Calculated bulk modulus and shear modulus for crystals that contain oxygen

This entry recorded the bulk modulus and shear modulus of 8 crystals that contain oxygen. All values were calculated at the MACE-MPA-0 level with MACE.

| crystal | structure | bulk modulus (GPa) | shear modulus (GPa) |
|---|---|---|---|
| MgBe3O4 | Cm | 171.7 | 82.8 |
| CsLiTa2O6 | R3m | 110.0 | 30.4 |
| ScAl2GaO6 | Cm | 162.9 | 75.6 |
| CaCd5O6 | P-62m | 96.6 | 24.5 |
| TaNb3CO3 | R3m | 264.9 | 74.0 |
| Al2CuAgO4 | P-6m2 | 164.1 | 72.2 |
| BaCdO2 | P4/mmm | 76.2 | 34.7 |
| Sc2Al4GaInO12 | P1 | 155.4 | 75.5 |

The shear modulus ranged from 24.5 GPa for CaCd5O6 to 82.8 GPa for MgBe3O4. The table showed a tendency for crystals of higher shear modulus to have a higher bulk modulus. Compared with TaNb3CO3, ScAl2GaO6 had a higher shear modulus, 75.6 GPa against 74.0 GPa, but a lower bulk modulus, 162.9 GPa against 264.9 GPa, contrary to the tendency. Averaged over the 3 crystals that contain aluminium, the shear modulus was 74.4 GPa, and over the rest 49.3 GPa.